Band gap, effective hole mass and mean nearest-neighbour distance, crystals that contain bromine

The band gap, effective hole mass and mean nearest-neighbour distance of 7 crystals that contain bromine were calculated with PBE+D3(BJ), using VASP, and are given in the table.

| crystal | structure | band gap (eV) | hole mass (mₑ) | mean nearest-neighbour distance (Å) |
|---|---|---|---|---|
| GePbBr6 | P312 | 0.9 | 2.301 | 2.584 |
| Na2Tl2Br2O | I4/mmm | 0.6 | 0.551 | 2.504 |
| LiAlBr4 | P-4m2 | 0.7 | 0.581 | 2.485 |
| BeBrCl | Pban | 5.6 | 2.265 | 2.094 |
| Bi4Br3ClO4 | I4mm | 2.2 | 1.107 | 2.608 |
| RbSnBr3 | cubic perovskite | 0.3 | 0.034 | 3.124 |
| CsMgBr3 | P6_3/mmc | 4.2 | 1.330 | 2.898 |

GePbBr6 has the largest effective hole mass at 2.301 mₑ. RbSnBr3 has the smallest effective hole mass at 0.034 mₑ. On the whole, band gap follows effective hole mass: the larger the effective hole mass, the larger the band gap, with exceptions. One exception: the effective hole mass of GePbBr6 is larger than that of CsMgBr3, 2.301 mₑ against 1.330 mₑ, yet its band gap, 0.9 eV, is smaller than 4.2 eV. Effective hole mass is almost the same for GePbBr6 and BeBrCl, 2.301 mₑ and 2.265 mₑ, while band gap differs clearly: 0.9 eV against 5.6 eV.